**Computed transverse speed of sound and elastic constant C33 across crystals that contain arsenic**

Here we collect 14 crystals that contain arsenic and their transverse speed of sound and elastic constant C33. Every value was calculated with HSE06, using VASP 6.6.1.

```
crystal      structure  transverse speed of sound (km/s)  C33 (GPa)
CsZnAs           P-6m2                             2.108      55.82
MgSnAs2          I-42d                             2.412      74.86
MgSiAs2          I-42d                             3.009      77.94
In2CdSiAs4       I-42m                             2.484      85.78
CdSiAs2          I-42d                             2.671      92.65
CaMg2AsP          P3m1                             3.818      99.43
SrMg2AsP          P3m1                             3.515     100.54
Al4GaSb2As3      I-4m2                             3.055     100.92
Ga2CdSiAs4       I-42m                             2.853     104.56
Al4GaAs3P2       I-4m2                             3.696     126.92
Al4GaAs3N2       I-4m2                             3.743     146.13
B2SbAs           P-4m2                             4.393     247.88
B2AsP            P-4m2                             6.078     331.37
B2AsN            P-4m2                             6.128     456.36
```

B2AsN comes out with the highest elastic constant C33, at 456.36 GPa, while CsZnAs has the lowest elastic constant C33, at 55.82 GPa. On the whole, the elastic constant C33 and the transverse speed of sound go up together: a higher elastic constant C33 tends to come with a higher transverse speed of sound. The trend breaks for Ga2CdSiAs4 and CaMg2AsP. Ga2CdSiAs4 has an elastic constant C33 of 104.56 GPa and CaMg2AsP one of 99.43 GPa, yet the transverse speed of sound is 2.853 km/s for Ga2CdSiAs4 and 3.818 km/s for CaMg2AsP, so lower for Ga2CdSiAs4. We see this again for CdSiAs2 compared with MgSiAs2: the elastic constant C33 is 92.65 GPa for CdSiAs2 and 77.94 GPa for MgSiAs2, so CdSiAs2 has the higher elastic constant C33, but the transverse speed of sound of CdSiAs2 is lower at 2.671 km/s versus 3.009 km/s. The 3 crystals that contain boron have a mean elastic constant C33 of 345.20 GPa, the others one of 96.87 GPa.